Crystals that contain barium: density, longitudinal speed of sound and elastic constant C44

This screening covers 9 crystals that contain barium. For each crystal, the density, longitudinal speed of sound and elastic constant C44 were computed at the PET-OMAD-S level using UPET.

```
crystal	density (g/cm³)	longitudinal speed of sound (km/s)	C44 (GPa)
BaS (rock salt)	4.403	4.170	16
BaAlGe (P-6m2)	4.764	4.351	34
Ba3Ge2 (P4_32_12)	5.627	3.032	21
BaSrWMoO8 (I-4)	5.668	4.214	28
Ba3In2Cl2O5 (I4/mmm)	5.891	4.376	24
Ba2HgH6 (I4/mmm)	6.207	3.144	26
BaCaPd4P4 (I4/mmm)	6.860	4.940	36
Ba2YTaO6 (Fm-3m)	7.128	5.901	63
Ba2HfO4 (I4/mmm)	7.479	5.087	45
```

The density of Ba2HfO4 is the highest in this set, at 7.479 g/cm³. At the other end, BaS has a density of 4.403 g/cm³. Crystals with a higher elastic constant C44 tend to have a higher density. The trend is not strict. BaAlGe and Ba3In2Cl2O5 run against this trend. BaAlGe has the higher elastic constant C44 (34 GPa against 24 GPa). Yet its density is lower, at 4.764 g/cm³ against 5.891 g/cm³.